### Net spin moment per atom and mean nearest-neighbour distance of crystals that contain platinum

Listed here are 16 crystals that contain platinum with their net spin moment per atom and mean nearest-neighbour distance. The values come from calculations with PBEsol, run in VASP.

```
crystal,net moment per atom (μB),mean nearest-neighbour distance (Å)
Co3Ni3Pt (R3m),1.014,2.453
Ni4Pt (C2/m),0.577,2.455
Al3CoNiPt (Amm2),0.110,2.485
Mn2Ni5Pt (Pmmm),1.127,2.489
Co3PtRh (R3m),1.169,2.489
FeCo2Pt (Pmm2),1.562,2.506
Fe3Ni5Pt4 (Amm2),1.161,2.515
Fe3CoPt2 (P3m1),1.727,2.523
Co3PdPt2 (P3m1),1.046,2.531
Mn3Ni2Pt3 (P4mm),1.450,2.564
AlCo2Pt (I4/mmm),0.674,2.570
NiPd2Pt2 (Cm),0.354,2.679
Fe2NiPt5 (I4/mmm),1.100,2.686
MnPtSb (P4_2/mmc),1.446,2.687
MnAgPtGe (F-43m),1.025,2.707
CrPtTe2 (P-3m1),0.766,2.760
```

The mean nearest-neighbour distance gives little guide to the net spin moment per atom here. Similar mean nearest-neighbour distance does not imply similar net spin moment per atom: Mn3Ni2Pt3 (2.564 Å, 1.450 μB) and AlCo2Pt (2.570 Å, 0.674 μB) show this.